Computed minimum direct gap, density and effective hole mass for crystals of three elements

The table below lists the minimum direct gap, density and effective hole mass of 11 crystals of three elements, as calculated with PBEsol in VASP 6.6.1.

```
crystal      structure  minimum direct gap (eV)  density (g/cm³)  hole mass (mₑ)
Zn5HgTe6          P3m1                    0.461            6.172            0.18
HfRhBi    half-Heusler                    0.302           12.810            0.21
SnCO4             P321                    0.909            3.713            0.52
Lu2ZnO4         I4/mmm                    2.761            9.584            0.70
WMoS6             P2_1                    1.092            4.008            0.97
LaScO3             R3c                    4.186            5.837            1.07
HfTi3O8           Amm2                    3.002            5.688            1.49
K2TeBr6          Fm-3m                    2.097            3.795            1.54
MnHO2           P2_1/c                    0.867            4.495            1.68
Hf3SiO8          I-42m                    4.797            9.229            2.06
La3NbO7           Cmcm                    3.033            6.427            2.10
```

The density ranges from 3.713 g/cm³ for SnCO4 to 12.810 g/cm³ for HfRhBi. Within this set of crystals, the density shows no evident dependence on the minimum direct gap.